The table below lists the elastic constant C12 and elastic constant C13 of 11 crystals of space group P-3m1 that contain palladium, all calculated with PET-OMat-S in UPET 0.3.1. Not all of these crystals are known to be makeable. Calculations like these cannot show that, and some of the crystals exist only on paper.

```
crystal,C12 (GPa),C13 (GPa)
NiPd5Te6,83.46,68.19
PdPt2Sn6,86.14,85.75
Ag2Au3Pd4Sn3,91.80,84.08
PdPtTe2,93.09,74.05
Cd3Ag2Au3Pd4,93.19,69.46
CoPd2Si6,105.75,109.69
In2Pd9Sn,112.41,98.59
Co6Pd,124.66,91.72
Ni6Cu2PdSn3,125.73,91.28
Ni3Pd,154.06,123.71
Ni3PdSi2,199.79,122.90
```

Of all the crystals in the table, Ni3PdSi2 has the highest elastic constant C12 at 199.79 GPa, while NiPd5Te6 has the lowest elastic constant C12 at 83.46 GPa. On the whole, crystals with a higher elastic constant C12 also have a higher elastic constant C13, though not every pair follows this. Cd3Ag2Au3Pd4 goes against this: its elastic constant C12 is higher than that of PdPt2Sn6 (93.19 GPa against 86.14 GPa), yet its elastic constant C13 is lower (69.46 GPa against 85.75 GPa). On average, the elastic constant C12 is 140.76 GPa for the 4 crystals that contain nickel and 101.01 GPa for the rest.